Crystals that contain oxygen: transverse speed of sound, mean nearest-neighbour distance and Poisson's ratio

Each of the 6 crystals that contain oxygen in the table has its transverse speed of sound, mean nearest-neighbour distance and Poisson's ratio listed, as calculated with rev-vdW-DF2 in CP2K.

```
crystal,transverse speed of sound (km/s),mean nearest-neighbour distance (Å),Poisson's ratio
SiO2 (P6_222),4.50,1.62,0.3334
WO3 (ReO3 type),4.32,1.90,0.2690
Li2NiO2 (Immm),3.68,1.92,0.2845
Li2PtO2 (Immm),2.48,1.97,0.2877
SrHfO3 (cubic perovskite),3.77,2.22,0.2378
SrSnO3 (cubic perovskite),3.86,2.23,0.2252
```

- No crystal here exceeds the mean nearest-neighbour distance of SrSnO3, which is 2.23 Å, and none falls below that of SiO2, which is 1.62 Å.
- Crystals with a higher Poisson's ratio mostly have a smaller mean nearest-neighbour distance.
- Compare Li2PtO2 with WO3. With 0.2877, Li2PtO2 has a higher Poisson's ratio than WO3 (0.2690), and still its mean nearest-neighbour distance of 1.97 Å is larger than that of WO3, which is 1.90 Å.